**Minimum direct gap and electron affinity for a set of films with (010) faces**

Calculations with GPAW at the HSE06@PBE level furnish the minimum direct gap and electron affinity of the 18 films with (010) faces collected in the following table. The calculations start from structures that had been relaxed with r2SCAN.

```
crystal,crystal structure,film,minimum direct gap (eV),electron affinity (eV)
TlAgTe(010),Pnma,4.8 Å,1.136,3.2
GaAlSb2(010),Pmc2_1,15.0 Å,1.279,3.7
ZrHfSe4(010),P2_1/m,5.9 Å,1.644,3.8
InAgS2(010),Pna2_1,12.3 Å,2.069,4.5
ZnCdHgTe3(010),Imm2,4.5 Å,2.296,3.3
MgCd2Te2Se(010),Cm,4.5 Å,3.032,3.2
HfO2(010),P2_1/c,5.2 Å,3.457,1.6
MgZn2O3(010),Imm2,4.8 Å,3.929,3.7
Na3PN2O6(010),Imm2,5.2 Å,4.374,2.0
NaHO(010),P2_1/m,6.8 Å,4.417,1.3
MgSiN2(010),Pna2_1,9.7 Å,4.479,2.1
LiGaO2(010),Pna2_1,9.6 Å,4.546,3.3
LaCO(010),C2/m,7.9 Å,4.639,0.9
CaH2(010),Pnma,3.6 Å,5.040,1.3
SrSO3(010),P2_1/m,10.5 Å,5.548,1.3
PbF2(010),Pnma,5.8 Å,5.668,1.5
ZrHfO4(010),Pc,10.5 Å,5.872,2.5
BaCl2(010),Pnma,4.7 Å,7.149,1.7
```

A larger minimum direct gap tends to go with a smaller electron affinity in this table. The tendency does not hold for ZrHfO4(010) and NaHO(010). Although the minimum direct gap of ZrHfO4(010) is larger (5.872 eV as against 4.417 eV), its electron affinity of 2.5 eV is larger than the 1.3 eV of NaHO(010).